## Computed mean nearest-neighbour distance and electron affinity for sheets that contain selenium

The table lists mean nearest-neighbour distance and electron affinity for 9 sheets that contain selenium, all calculated with optB88-vdW in CP2K.

| crystal | form | mean nearest-neighbour distance (Å) | electron affinity (eV) |
|---|---|---|---|
| Bi2Se3 | single layer | 2.949 | 5.2 |
| Sb2Se3 | parallel, Se over a deeper Se | 2.884 | 5.2 |
| BiSb5Se9 | single layer | 2.882 | 5.1 |
| BiSb3Se6 | single layer | 2.856 | 5.2 |
| ZrHfSe4 | single layer | 2.685 | 5.3 |
| ZrHfSnSe6 | single layer | 2.674 | 5.6 |
| ZrSeS | single layer | 2.622 | 5.4 |
| PtSnSe4 | 2 layers | 2.595 | 4.9 |
| W3Se4S2 | single layer | 2.482 | 3.7 |

Here, knowing the mean nearest-neighbour distance of a crystal says little about its electron affinity. On average, the electron affinity is 5.4 eV for the 3 crystals that contain zirconium and 4.9 eV for the others.